Calculated minimum direct gap and effective hole mass of crystals that contain boron

The table below gives the minimum direct gap and effective hole mass for 10 crystals that contain boron. All values were obtained from r2SCAN calculations carried out in GPAW.

```
crystal	minimum direct gap (eV)	hole mass (mₑ)
HfBN2Cl (I-4m2)	3.597	1.0
Ta2NbTl3B2O12 (Amm2)	2.564	1.0
Na3BN2 (P2_1/c)	2.364	3.2
B6P5N (Cm)	2.081	0.3
Zn2AgBO4 (I-42m)	1.812	1.4
GaBP2 (R3m)	1.440	0.3
In3BP4 (P-43m)	1.196	0.5
InBN2 (R3m)	1.167	0.4
AlGa2BAs4 (Cm)	0.936	0.2
Al2BAs3 (P3m1)	0.504	0.2
```

In general, the minimum direct gap increases with the effective hole mass, so that a larger effective hole mass mostly goes along with a larger minimum direct gap. For In3BP4 and B6P5N the trend is reversed: In3BP4 has the larger effective hole mass of the two (0.5 mₑ against 0.3 mₑ), while its minimum direct gap is smaller (1.196 eV against 2.081 eV). The same kind of exception also holds for Na3BN2 and HfBN2Cl, where the effective hole mass of Na3BN2 (3.2 mₑ) is larger than that of HfBN2Cl (1.0 mₑ), although the minimum direct gap of Na3BN2 (2.364 eV) is smaller than the 3.597 eV of HfBN2Cl. Of all entries, the minimum direct gap is largest for HfBN2Cl, at 3.597 eV, and smallest for Al2BAs3, at 0.504 eV. The 4 crystals that contain nitrogen have a mean minimum direct gap of 2.302 eV, compared with 1.409 eV for the remaining crystals.